This table contains calculated values of surface energy, maximum atomic spin moment and mean nearest-neighbour distance for 12 films that contain oxygen. All calculations were done in the unnamed plane-wave code using PBE.

```
crystal         crystal structure    film  surface energy (J/m²)  max. spin moment of an atom (μB)  mean nearest-neighbour distance (Å)
FeSiO3(001)                  C2/c   7.5 Å                   1.26                               3.4                                1.698
VO2(100)                     C2/m  11.5 Å                   0.73                               1.1                                1.801
MnMoO4(001)                  P2/c   5.0 Å                   0.39                               3.8                                1.813
Ni2O3(0001)                  R-3c   8.8 Å                   0.71                               1.2                                1.869
FeO(101)                 P4_2/mmc   9.9 Å                   0.33                               3.0                                1.889
LiLaVO4(100)               P4/nmm   3.8 Å                   0.66                               0.7                                1.929
NaLaNi2O4(010)               Amm2   3.6 Å                   0.54                               0.2                                1.970
Na2CoRuO4(010)               C2/m   7.6 Å                   0.97                               2.5                                2.041
Na2CoSnO4(010)               C2/m   4.7 Å                   0.93                               2.4                                2.055
VTeO(100)                    Cmmm   9.6 Å                   0.19                               1.6                                2.111
Ba2MnO3(001)                 C2/c   6.3 Å                   0.61                               3.5                                2.157
SrEuO2(110)                P4/mmm   7.7 Å                   0.51                               6.6                                2.501
```

Comparing the mean nearest-neighbour distance with the maximum atomic spin moment for these crystals gives no clear relation. The mean nearest-neighbour distance of VO2(100) is 1.801 Å and that of MnMoO4(001) is 1.813 Å, almost equal. Their maximum atomic spin moments differ clearly, 1.1 μB against 3.8 μB. Separating the 3 crystals that contain vanadium from the others gives mean maximum atomic spin moments of 1.1 μB and 3.0 μB, respectively.